Formation energy, density and volume per atom of crystals of space group I4/mmm

I calculated the formation energy, density and volume per atom of 9 crystals of space group I4/mmm with r2SCAN+SOC, using the unnamed code, and collected the results in the following table.

| crystal | formation energy (eV/atom) | density (g/cm³) | volume per atom (Å³) |
|---|---|---|---|
| HfW2N3 | -0.462 | 15.0 | 10.88 |
| ZrW2N3 | -0.465 | 12.9 | 10.73 |
| TiW2N3 | -0.564 | 12.4 | 10.23 |
| Nb2W | -0.017 | 11.9 | 17.21 |
| ZrHf2C3 | -1.113 | 10.6 | 12.66 |
| MoGe2 | -0.097 | 8.9 | 15.04 |
| Zn2AlCu5 | -0.146 | 8.1 | 12.25 |
| ZrV3N4 | -1.245 | 6.5 | 9.60 |
| ZrTi3N4 | -1.888 | 5.9 | 10.22 |

The highest formation energy in the table was found for Nb2W, at -0.017 eV/atom, while the lowest formation energy was that of ZrTi3N4, at -1.888 eV/atom. When the crystals were compared, those with a higher formation energy mostly also had a larger volume per atom. HfW2N3 and ZrHf2C3 went against this. With -0.462 eV/atom, HfW2N3 had a higher formation energy than ZrHf2C3, which had -1.113 eV/atom. Even so, the volume per atom of HfW2N3, 10.88 Å³, was smaller than that of ZrHf2C3, 12.66 Å³. Splitting the table into the 4 crystals that contain zirconium and the rest gave a mean formation energy of -1.178 eV/atom for the first group and -0.257 eV/atom for the second.